**Table of mean nearest-neighbour distance and formation energy for crystals that contain aluminium**

VASP calculations at the PBEsol level gave the mean nearest-neighbour distance and formation energy of the 18 crystals that contain aluminium listed here.

| crystal | structure | mean nearest-neighbour distance (Å) | formation energy (eV/atom) |
|---|---|---|---|
| AlAgSe2 | Pmn2_1 | 2.40 | −0.479 |
| Al2GaAu3S6 | Cm | 2.30 | −0.395 |
| Al4CuSnO8 | C2/m | 1.88 | −2.262 |
| AlCu3 | P6_3/mmc | 2.56 | −0.200 |
| Al4Ni3Ag | P4/mmm | 2.51 | −0.537 |
| AlPO4 | P-42_1m | 1.72 | −2.341 |
| Al4CuRu | P4/mmm | 2.52 | −0.273 |
| La2AlFeO6 | R-3 | 2.01 | −2.937 |
| ScAl2BiO6 | P4_2/mcm | 1.96 | −2.654 |
| Al6CoNi3Rh2 | Pmm2 | 2.50 | −0.777 |
| AlIn3P2O10 | P1 | 1.70 | −2.090 |
| YAlBi2O6 | P4/mmm | 2.10 | −1.910 |
| AlAgPtRu2 | I4mm | 2.61 | −0.022 |
| ZnAlRe2 | P4/mmm | 2.65 | 0.254 |
| Li8Al3GaRh4 | P-43m | 2.55 | −0.454 |
| TiTa4Al18W | Cmmm | 2.69 | −0.310 |
| AlGa2InP4 | P3m1 | 2.38 | −0.364 |
| Ti3Nb3Al2C4 | P-3m1 | 2.25 | −0.767 |

The mean nearest-neighbour distance is largest for TiTa4Al18W (2.69 Å) and smallest for AlIn3P2O10 (1.70 Å). Where the mean nearest-neighbour distance is larger, the formation energy is mostly higher as well. Compare La2AlFeO6 and AlIn3P2O10: the mean nearest-neighbour distance is 2.01 Å against 1.70 Å, the formation energy −2.937 eV/atom against −2.090 eV/atom, so La2AlFeO6 combines a larger mean nearest-neighbour distance with a formation energy that is lower.